### Mean nearest-neighbour distance, density of states near the Fermi level and work function for a set of films with (111) faces

This table holds calculated mean nearest-neighbour distance, density of states near the Fermi level and work function for 9 films with (111) faces. The method is PBE, the program CP2K 2026.2.

```
crystal         crystal structure                     film  mean nearest-neighbour distance (Å)  DOS within 0.2 eV of the Fermi level (states/eV per atom)  work function (eV)
Rh(111)                         –   9 Å, Rh at the surface                                2.691                                                       1.66                5.24
CuRh(111)                       –   9 Å, Cu at the surface                                2.633                                                       1.26                4.63
TaRu3(111)             Cu3Au type                    4.5 Å                                2.567                                                       1.23                4.80
Zr2Ir3Ru3(111)                  –   9 Å, Ru at the surface                                2.737                                                       1.21                4.49
MnPt3(111)             Cu3Au type                    6.7 Å                                2.756                                                       1.04                5.09
GaAuGe(111)                     –   7 Å, Ge at the surface                                2.656                                                       0.49                4.52
Ga2Au(111)                      –   7 Å, Ga at the surface                                2.674                                                       0.42                4.12
Ni2CuSi3(111)                   –  12 Å, Cu at the surface                                2.281                                                       0.39                4.05
NiSi2(111)                      –  12 Å, Si at the surface                                2.331                                                       0.32                4.46
```

- The largest work function in the table belongs to Rh(111), 5.24 eV, the smallest to Ni2CuSi3(111), 4.05 eV.
- The work function mostly rises with the density of states near the Fermi level: a higher density of states near the Fermi level tends to mean a larger work function.
- Against this tendency, CuRh(111) has a higher density of states near the Fermi level than MnPt3(111) (1.26 states/eV per atom against 1.04 states/eV per atom) and yet a smaller work function (4.63 eV against 5.09 eV).